## Results for crystals of space group P31c: lattice parameter a, band gap on the k-point mesh and net spin moment per atom

I have now computed lattice parameter a, band gap on the k-point mesh and net spin moment per atom for 9 crystals of space group P31c with PBE+U, running VASP 6.6.1, and the results are collected in the following table. A gap below 0.1 eV counts as zero.

| crystal | a (Å) | gap on the k-point mesh (eV) | net moment per atom (μB) |
|---|---|---|---|
| Mg2V3O8 | 5.92 | 1.8 | 0.231 |
| CsNiSiO4 | 5.49 | 1.6 | 0.000 |
| V3MnCu2O8 | 5.98 | 0.4 | 0.571 |
| NiBi3O6 | 7.82 | 0.0 | 0.297 |
| KFeGeO4 | 5.44 | 3.3 | 0.000 |
| CrAgPtF6 | 5.71 | 1.1 | 0.000 |
| Na2Mn3SbO8 | 6.25 | 1.4 | 0.857 |
| Li2V3ZnO8 | 5.90 | 1.8 | 0.214 |
| Li2Mn3SbO8 | 6.01 | 1.1 | 0.857 |

Averaged over the 3 crystals that contain manganese, the net spin moment per atom is 0.762 μB. For the rest it is 0.124 μB. On the whole, a larger lattice parameter a is mostly found in the crystals whose net spin moment per atom is larger. The trend fails for Li2Mn3SbO8 and NiBi3O6. Li2Mn3SbO8 leads in net spin moment per atom, 0.857 μB to 0.297 μB, and yet its lattice parameter a of 6.01 Å is smaller than the 7.82 Å of NiBi3O6.